## Point defects in crystals that contain oxygen: maximum gap near the Fermi level and maximum atomic spin moment

This table covers 9 point defects in crystals that contain oxygen. Listed are maximum gap near the Fermi level and maximum atomic spin moment, calculated at the RPBE level with Quantum ESPRESSO 7.5. Before the calculations, each structure was relaxed with PBEsol.

```
crystal,crystal structure,defect,max. gap near the Fermi level (eV),max. spin moment of an atom (μB)
TaNbO5,Pmm2,10% N,0.333,0.690
InCuO2,R-3m,"O interstitial, cell of 29 atoms",0.309,0.428
LaYNb2O8,C2,12.5% P,0.820,0.350
ZnSiO3,Imm2,"Zn vacancy, cell of 29 atoms",3.067,0.259
MgZnCdO3,P3m1,"Cd vacancy, cell of 23 atoms",1.597,0.246
MgTiO3,C2/m,"P-doped, cell of 30 atoms",1.522,0.243
AlGaO3,R32,"F interstitial, cell of 41 atoms",3.843,0.240
Li3PO4,P-43n,"Pb-doped, cell of 32 atoms",3.183,0.159
ZrHf3O8,I-42m,"Bi-doped, cell of 24 atoms",3.286,0.128
```

Maximum atomic spin moment is largest for TaNbO5 with 10% N (0.690 μB) and smallest for Bi-doped ZrHf3O8 (0.128 μB). The table shows a tendency for maximum gap near the Fermi level to be smaller where maximum atomic spin moment is larger. The Zn vacancy in ZnSiO3 and P-doped MgTiO3 do not fit this pattern. Maximum atomic spin moment is larger for the Zn vacancy in ZnSiO3 (0.259 μB against 0.243 μB), while its maximum gap near the Fermi level is larger (3.067 eV against 1.522 eV). The maximum atomic spin moment of P-doped MgTiO3 is 0.243 μB, close to 0.240 μB for the F interstitial in AlGaO3. Their maximum gap near the Fermi level values, 1.522 eV and 3.843 eV, are clearly apart.